These 15 crystals that contain tin are listed with their mean nearest-neighbour distance and density, which we calculated with PET-MAD-S 1.6 in UPET 0.3.1. The mean atomic mass is not a calculated result. It follows directly from the formula.

```
crystal	structure	mean nearest-neighbour distance (Å)	mean atomic mass (u)	density (g/cm³)
SnPb5TeSe5	P3m1	3.10	139.76	7.7
ZnCdCu4Sn2S8	P-42m	2.34	57.87	4.7
Pt2SiSn	Pmc2_1	2.44	134.24	12.5
ZnSn2Pb3Se6	P4mm	2.81	116.52	7.0
InAu6Sn	P4/mmm	2.97	176.92	15.5
ZrSnS4	Imma	2.57	56.36	3.9
Si5Sn7	C2	2.55	80.95	4.7
Sn4PbS5	I4/mmm	2.86	84.23	5.6
MgSn2Sb2	R-3m	2.97	101.05	5.9
Si3GeSn2	P3m1	2.44	65.72	4.3
MgCu2SnS4	I-42m	2.34	49.79	4.0
AuSn2PO6	Pmm2	1.89	56.14	6.9
GeSn	P2/c	2.75	95.67	6.8
Ge4Sn2Te4SeS	Pm	2.79	95.78	5.7
SrSn2Sb2	P-3m1	3.07	113.71	5.6
```

Crystals with a larger mean nearest-neighbour distance tend to have a higher mean atomic mass as well, though not in every case. Compare Sn4PbS5 and Pt2SiSn. The mean nearest-neighbour distance of Sn4PbS5 is larger (2.86 Å against 2.44 Å), but its mean atomic mass is lower (84.23 u against 134.24 u). SnPb5TeSe5 has the largest mean nearest-neighbour distance in the table, 3.10 Å, while AuSn2PO6 has the smallest, 1.89 Å.